Band gap, density and mean nearest-neighbour distance of crystals that contain sulfur

Calculated with rVV10 in VASP 6.6.1, the band gap, density and mean nearest-neighbour distance of 10 crystals that contain sulfur are listed here.

| crystal | band gap (eV) | density (g/cm³) | mean nearest-neighbour distance (Å) |
|---|---|---|---|
| H3C3S (P2_1/c) | 1.32 | 1.70 | 1.2470 |
| ZnS (P3m1) | 1.77 | 3.98 | 2.3636 |
| SnS2 (CdI2 type) | 1.00 | 4.30 | 2.6237 |
| NbS2 (R3m) | 0.00 | 4.35 | 2.5034 |
| Ge2SeS (Pm) | 0.34 | 4.55 | 2.5846 |
| Sn4TeS7 (P3m1) | 0.61 | 4.69 | 2.7049 |
| HfVSe2S2 (P3m1) | 0.00 | 5.71 | 2.5549 |
| WSnSeS3 (P3m1) | 0.00 | 5.98 | 2.5595 |
| WMoSe2S2 (P3m1) | 0.46 | 6.96 | 2.5091 |
| HgS (zinc blende) | 0.00 | 7.05 | 2.6108 |

Where the density is higher, the band gap is mostly smaller. WMoSe2S2 and NbS2 go against this tendency. The density of WMoSe2S2 is 6.96 g/cm³ and that of NbS2 is 4.35 g/cm³, but the band gap of WMoSe2S2, 0.46 eV, is larger than that of NbS2, 0.00 eV. The density hardly separates SnS2 (4.30 g/cm³) from NbS2 (4.35 g/cm³). Their band gaps, 1.00 eV and 0.00 eV, are clearly apart.